### A table of computed minimum optical phonon frequency, mean nearest-neighbour distance, minimum direct gap and maximum zone-centre phonon frequency without LO shift for crystals that contain phosphorus

This table gives computed minimum optical phonon frequency, mean nearest-neighbour distance, minimum direct gap and maximum zone-centre phonon frequency without LO shift for 7 crystals that contain phosphorus. The calculations used RPBE as implemented in GPAW.

```
crystal  structure  min. optical phonon at Γ (cm⁻¹)  mean nearest-neighbour distance (Å)  minimum direct gap (eV)  max. phonon at Γ, no LO shift (cm⁻¹)
AlBP2         P3m1                           132.67                               2.1082                      1.2                                 677.1
Al2AsP       P-4m2                           123.63                               2.4364                      1.6                                 396.5
GaAlP2        P3m1                            92.80                               2.4070                      1.5                                 416.2
Al2AsP         R3m                            92.62                               2.4281                      2.1                                 402.2
AlInP2        P3m1                            79.17                               2.4499                      1.5                                 395.0
Al3As2P       P3m1                            69.81                               2.4496                      2.0                                 412.7
Ga2AsP         R3m                            69.37                               2.4469                      0.6                                 336.1
```

Among these crystals, the minimum optical phonon frequency is highest for AlBP2 (132.67 cm⁻¹). It is lowest for Ga2AsP (69.37 cm⁻¹). We observe an inverse trend between the minimum optical phonon frequency and the mean nearest-neighbour distance. Exceptions may occur. AlInP2 and Ga2AsP run against this trend. AlInP2 has the higher minimum optical phonon frequency (79.17 cm⁻¹ against 69.37 cm⁻¹). Yet its mean nearest-neighbour distance is larger (2.4499 Å against 2.4469 Å).